### A comparison of density and volume per atom among crystals of three elements

For 7 crystals of three elements, the density and volume per atom were calculated with PBEsol+D3 using SIESTA, and the results are collected in the following table. The mean atomic mass listed in the table is obtained from the formula, not from the calculations.

```
crystal	structure	density (g/cm³)	mean atomic mass (u)	volume per atom (Å³)
GaAl3N4	P-43m	4.0	25.84	10.642
LiAsBr4	C2/m	4.4	66.91	25.057
AlIn5N6	P3m1	6.4	57.09	14.788
KTlO2	Fd-3m	4.1	68.87	28.156
LiGaSi	half-Heusler	3.5	34.92	16.534
CaMgS2	P4/mmm	2.7	32.13	19.897
Ga5Sb4P	Imm2	5.4	86.66	26.717
```

The two ends of the range in volume per atom are marked by KTlO2, with 28.156 Å³, and by GaAl3N4, with 10.642 Å³. In these crystals, a larger volume per atom generally goes along with a higher mean atomic mass. Comparing CaMgS2 with AlIn5N6 shows a departure from the tendency: CaMgS2 has the larger volume per atom (19.897 Å³ versus 14.788 Å³) but the lower mean atomic mass (32.13 u versus 57.09 u).